**Maximum atomic spin moment and gap between filled and empty levels of nitrogen vacancies**

The following table gives maximum atomic spin moment and gap between filled and empty levels for 15 nitrogen vacancies, as calculated by SIESTA at the PBE level. Crystal structures were relaxed with PBEsol before these calculations.

```
crystal	crystal structure	defect	max. spin moment of an atom (μB)	gap between filled and empty levels (eV)
Si3N4	P6_3/m	N vacancy (site 1 of 2), cell of 27 atoms	0.204	0.00
AlBN2	P3m1	N vacancy (next to 1 Al and 3 B), −1% biaxial strain in the (0001) plane, cell of 35 atoms	0.198	0.00
ScAl5N6	Cm	N vacancy (site 1 of 6), cell of 35 atoms	0.305	0.00
Y2AlN3	R3	N vacancy (next to 1 Al and 3 Y), cell of 23 atoms	0.170	0.00
Si3Ge3N8	P-6	N vacancy (next to 3 Si), cell of 27 atoms	0.199	0.00
GaAl3N4	P-43m	N vacancy, cell of 31 atoms	0.227	0.00
ZrHf2Si3N8	P1	N vacancy (site 8 of 8), cell of 27 atoms	0.271	0.05
ZnSiN2	R3m	N vacancy (next to 1 Si), cell of 27 atoms	0.214	0.08
SiGe5N8	Pm	N vacancy (site 2 of 8), cell of 27 atoms	0.243	0.14
Hf3Ge3N8	R3	N vacancy (next to 1 Ge and 2 Hf), cell of 27 atoms	0.330	0.15
AlN	wurtzite	N vacancy, cell of 47 atoms	0.294	0.24
AlB5N6	R3	N vacancy (site 1 of 4), cell of 47 atoms	0.570	0.30
Zr3Si3N8	R3	N vacancy (next to 1 Si), cell of 27 atoms	0.311	0.34
MgSiN2	Pna2_1	N vacancy (site 2 of 2), cell of 31 atoms	0.281	0.43
Si2N2O	Cmc2_1	N vacancy, cell of 29 atoms	0.339	0.71
```

The N vacancy in ScAl5N6 and the N vacancy in Zr3Si3N8 have nearly the same maximum atomic spin moment (0.305 μB and 0.311 μB) but clearly different gap between filled and empty levels (0.00 eV and 0.34 eV). A larger maximum atomic spin moment mostly goes with a larger gap between filled and empty levels. The N vacancy in ScAl5N6 departs from the tendency relative to the N vacancy in ZnSiN2: maximum atomic spin moment 0.305 μB against 0.214 μB, gap between filled and empty levels 0.00 eV against 0.08 eV. Its gap between filled and empty levels is thus smaller although its maximum atomic spin moment is larger. A further exception is the N vacancy in Hf3Ge3N8, which has the larger maximum atomic spin moment (0.330 μB against 0.281 μB for the N vacancy in MgSiN2), yet its gap between filled and empty levels is smaller than that of the N vacancy in MgSiN2 (0.15 eV against 0.43 eV).